**Calculated band gaps for a set of crystals of space group R3**

For 10 crystals of space group R3, the band gaps listed in the table are results of calculations carried out with the unnamed plane-wave code at the HSE06 level. The structures had been optimised beforehand with PBEsol, a different method from that of the present calculations. The mean atomic mass given in the table is not a calculated result but follows directly from the chemical formula.

<table>
<tr><th>crystal</th><th>band gap (eV)</th><th>mean atomic mass (u)</th></tr>
<tr><td>SrSnSb</td><td>0.0</td><td>109</td></tr>
<tr><td>SrGeSb</td><td>0.0</td><td>94</td></tr>
<tr><td>CrPt3Si4</td><td>0.0</td><td>94</td></tr>
<tr><td>SrSiSb</td><td>0.0</td><td>79</td></tr>
<tr><td>La2MgHfO6</td><td>6.3</td><td>58</td></tr>
<tr><td>MgZnW2O6</td><td>0.0</td><td>55</td></tr>
<tr><td>SrZnSn2O6</td><td>3.4</td><td>49</td></tr>
<tr><td>ScAl2BiO6</td><td>4.1</td><td>40</td></tr>
<tr><td>ScGa2InO6</td><td>4.5</td><td>40</td></tr>
<tr><td>MgZnGe2O6</td><td>4.9</td><td>33</td></tr>
</table>

On the whole, the mean atomic mass and the band gap move in opposite directions: where the mean atomic mass is higher, the band gap is usually smaller. A counterexample is provided by La2MgHfO6, whose mean atomic mass is higher than that of ScAl2BiO6 (58 u against 40 u) while its band gap is larger (6.3 eV against 4.1 eV). The 6 crystals that contain oxygen have a mean band gap of 3.9 eV, compared with 0.0 eV for the remainder.